Here we give the mean nearest-neighbour distance and band gap of 14 crystals of three elements. The values come from PBEsol+D3(BJ) calculations in GPAW. The mean atomic mass comes from the formula alone, not from the calculations.

| crystal | structure | mean nearest-neighbour distance (Å) | mean atomic mass (u) | band gap (eV) |
|---|---|---|---|---|
| LaLuO3 | cubic perovskite | 2.259 | 72 | 1.34 |
| Hg4TeSe3 | P3m1 | 2.654 | 146 | 0.00 |
| LiAlO2 | Cmmm | 1.812 | 16 | 4.08 |
| LiAlO2 | R-3m | 1.957 | 16 | 6.47 |
| AlBP2 | R3m | 2.064 | 25 | 0.21 |
| AlGa2Sb3 | P3m1 | 2.622 | 89 | 0.48 |
| LiICl2 | R-3m | 2.349 | 51 | 1.36 |
| MgH2O2 | P-3m1 | 1.198 | 12 | 4.59 |
| In2AsP | Pmn2_1 | 2.539 | 84 | 0.22 |
| GaAlSb2 | P-4m2 | 2.626 | 85 | 0.51 |
| Zn3BeSe4 | P3m1 | 2.336 | 65 | 1.80 |
| Al3Bi2As | P3m1 | 2.576 | 96 | 0.00 |
| NaInCl4 | R-3m | 2.621 | 47 | 1.87 |
| LiAlSi | half-Heusler | 2.530 | 21 | 0.00 |

Split the table in two. The 4 crystals that contain oxygen have a mean band gap of 4.12 eV. The remaining ones average 0.65 eV. Crystals with a higher mean atomic mass mostly have a smaller band gap. There are exceptions. Among the departures from this tendency is LaLuO3. Its mean atomic mass of 72 u exceeds the 21 u of LiAlSi, whereas its band gap (1.34 eV) is larger than the 0.00 eV found for LiAlSi.